These 8 crystals of two elements are listed with their minimum direct gap, density and minimum optical phonon frequency, which we calculated with HSE06 in VASP 6.6.1. Mean atomic mass is read off the composition, so it is not a result of the runs.

```
crystal          minimum direct gap (eV)  density (g/cm³)  mean atomic mass (u)  min. optical phonon at Γ (cm⁻¹)
MgO2 (Pa-3)                         6.64              3.3                    19                              230
SiO2 (I-42d)                        7.59              2.1                    20                              118
CaS2 (Immm)                         2.89              2.5                    35                              141
SiGe (P-3m1)                        1.47              3.9                    50                               67
SrS2 (Immm)                         2.78              3.1                    51                              115
BaS2 (Immm)                         2.54              3.7                    67                               98
SiSn (P-3m1)                        0.90              4.5                    73                               50
CdTe (wurtzite)                     1.54              5.6                   120                               27
```

MgO2 has the highest minimum optical phonon frequency in the table, 230 cm⁻¹, while CdTe has the lowest, 27 cm⁻¹. A higher minimum optical phonon frequency usually comes with a lower mean atomic mass here, with some exceptions. CaS2 breaks this: its minimum optical phonon frequency is higher than that of SiO2, 141 cm⁻¹ against 118 cm⁻¹, yet its mean atomic mass is higher, 35 u against 20 u. Here only one element changes, down a group, and the minimum optical phonon frequency falls every time: CaS2 141 cm⁻¹, SrS2 115 cm⁻¹, BaS2 98 cm⁻¹.